**Effective hole mass and density across a set of crystals that contain nitrogen**

The table lists the effective hole mass and density of 6 crystals that contain nitrogen, all calculated with PBE in VASP.

```
crystal	structure	hole mass (mₑ)	density (g/cm³)
YSc2AlN4	P2	0.9	4.56
YAl4GaN6	P3m1	0.9	4.06
YSc2InN4	P2/m	0.4	5.70
YSc2Ga2N5	R-3m	0.6	5.63
Zr5SnN8	R-3m	0.6	5.92
YSc2In2N5	R3m	0.4	6.22
```

On the whole, the crystals with a larger effective hole mass are the ones with a lower density. Compare Zr5SnN8 and YSc2InN4. The effective hole mass of Zr5SnN8 is larger (0.6 mₑ against 0.4 mₑ), but its density is higher (5.92 g/cm³ against 5.70 g/cm³). Looking at density, the range runs from 4.06 g/cm³ for YAl4GaN6 up to 6.22 g/cm³ for YSc2In2N5.